Table: defect formation energy, outward shift of the neighbours, maximum shift of a host atom and density of states near the Fermi level of point defects in crystals that contain titanium

For 6 point defects in crystals that contain titanium, we calculated the defect formation energy, outward shift of the neighbours, maximum shift of a host atom and density of states near the Fermi level with PBEsol, using GPAW 26.7.0. The results are collected in the following table.

```
crystal    crystal structure                                                                         defect  defect formation energy (eV)  mean outward shift of neighbours (Å)  max. shift of a host atom (Å)  DOS within 0.4 eV of the Fermi level (states/eV per atom)
Ti2GaAs3               P-6m2                                            Ti-on-Ga antisite, cell of 24 atoms                          -1.8                                  -0.1                            0.1                                                        0.7
Ti3Be2Ga               P-3m1              Be-on-Ti antisite (next to 6 Be, 2 Ga and 6 Ti), cell of 36 atoms                           0.4                                  -0.1                            0.3                                                        0.6
TiAl2Cu               P4/mmm                                                   Ti vacancy, cell of 31 atoms                           1.9                                   0.0                            0.0                                                        0.5
Ti4AlInC2              P-6m2  Ti-on-In antisite, −1.5% biaxial strain in the (0001) plane, cell of 32 atoms                           1.0                                   0.0                            0.0                                                        0.6
Ti2Ga               P6_3/mmc                                    Ti vacancy (14-fold site), cell of 35 atoms                           1.7                                   0.0                            0.3                                                        1.0
TiTaNbC3                I4mm                                            Ti-on-Ta antisite, cell of 30 atoms                          -0.5                                   0.0                            0.0                                                        0.3
```

Crystals with a larger maximum shift of a host atom mostly have a higher density of states near the Fermi level as well. The Be-on-Ti antisite in Ti3Be2Ga and the Ti-on-Ga antisite in Ti2GaAs3 go against this tendency. With a maximum shift of a host atom of 0.3 Å, the Be-on-Ti antisite in Ti3Be2Ga is above the Ti-on-Ga antisite in Ti2GaAs3 (0.1 Å), while the density of states near the Fermi level of the Be-on-Ti antisite in Ti3Be2Ga, 0.6 states/eV per atom, is lower than that of the Ti-on-Ga antisite in Ti2GaAs3, 0.7 states/eV per atom. The defects are neutral, and their energies are given for atoms exchanged with the pure elements.